# Computed values of work function, surface energy and mean nearest-neighbour distance for films with (11-20) faces that contain phosphorus

I used VASP with PBEsol to calculate the work function, surface energy and mean nearest-neighbour distance of 14 films with (11-20) faces that contain phosphorus. The table collects the results.

```
crystal          crystal structure    film  work function (eV)  surface energy (J/m²)  mean nearest-neighbour distance (Å)
GaBP2(11-20)                   R3m   5.3 Å               5.179                  0.917                                 2.03
Ni2AsP(11-20)                P-6m2   3.5 Å               4.813                  0.824                                 2.22
CaMn2P2(11-20)               P-3m1   3.7 Å               3.787                  1.357                                 2.34
TlAuP2(11-20)                  R3m   6.1 Å               4.725                  0.265                                 2.35
SrMn2P2(11-20)               P-3m1   5.7 Å               3.174                  1.157                                 2.37
HgP2(11-20)               P6_3/mmc   6.6 Å               4.944                  0.609                                 2.37
LiCrPBr(11-20)                P3m1   3.5 Å               4.730                  0.556                                 2.39
MoP(11-20)                 WC type   8.0 Å               4.590                  2.740                                 2.40
Hf2P2S(11-20)                P-3m1   5.6 Å               4.107                  0.786                                 2.41
WP(11-20)                  WC type   8.0 Å               4.737                  2.670                                 2.42
Al2SbP(11-20)                  R3m   6.2 Å               5.128                  0.709                                 2.43
AlP(11-20)               NiAs type  10.7 Å               5.496                  1.015                                 2.44
TaP(11-20)                 WC type   8.2 Å               4.251                  2.836                                 2.48
Cs2TiPCl(11-20)              P-6m2   8.5 Å               1.966                 -0.055                                 2.98
```

I see no clear relation between the work function and the mean nearest-neighbour distance in this table. The work function ranges from 1.966 eV for Cs2TiPCl(11-20) to 5.496 eV for AlP(11-20).